# Computed elastic constant C11, mean nearest-neighbour distance and elastic constant C12 across crystals that contain magnesium

For 10 crystals that contain magnesium, elastic constant C11, mean nearest-neighbour distance and elastic constant C12 were calculated with SevenNet at the SevenNet-0 level, and the results are collected below.

```
crystal               C11 (GPa)  mean nearest-neighbour distance (Å)  C12 (GPa)
MgHgBi (P4/nmm)           47.83                                 3.01         25
Mg5SeS4 (I4/mmm)         119.82                                 2.59         37
MgGeAs2 (I-42d)           67.37                                 2.51         46
Mg2GaCuS4 (I-42m)         81.52                                 2.36         51
Mg3ZnS4 (Pm-3m)          106.09                                 2.60         56
MgZn2CdO4 (P3m1)         156.67                                 2.02         91
Mg3SeO2 (P-3m1)          175.30                                 2.30         93
Mg2Zn3O5 (R3m)           198.19                                 2.00         94
Mg4ScAlO7 (P6_3/mmc)     215.60                                 1.97        108
MgZrAl2O6 (P4/mmm)       387.13                                 1.97        116
```

At 387.13 GPa, the elastic constant C11 of MgZrAl2O6 is the highest in the set, while MgHgBi comes lowest with 47.83 GPa. Where the elastic constant C11 is higher, the elastic constant C12 is usually higher too. For Mg5SeS4 and Mg2GaCuS4, things go the other way: Mg5SeS4 leads in elastic constant C11 with 119.82 GPa against 81.52 GPa, but its elastic constant C12 is lower, at 37 GPa compared with 51 GPa.